Each row of the table is one of 8 crystals of space group C222 that contain gold. The columns give the lattice parameter c, bulk modulus, lattice parameter b and transverse speed of sound. All entries were obtained with PET-MAD-S 1.6 in UPET.

```
crystal,c (Å),bulk modulus (GPa),b (Å),transverse speed of sound (km/s)
AuPdSn8,6.4907,54,11.7887,1.512
AuPtSn8,6.4971,54,11.7596,1.567
Sr2AuPd3Ge4,6.3025,78,10.1563,1.950
Sr2Au3PdGe4,6.3677,71,10.3275,1.659
Ca2Au3PdSi4,6.0581,95,10.0648,2.203
Ca2AuPd3Si4,5.9670,102,9.9341,2.534
AuPdPb8,6.8257,41,12.3760,0.942
In8CuAu,6.2624,53,12.0638,1.092
```

Ca2AuPd3Si4 has the highest bulk modulus of the table, 102 GPa. AuPdPb8 has the lowest, 41 GPa. The table shows a tendency. A larger lattice parameter b usually comes with a lower bulk modulus.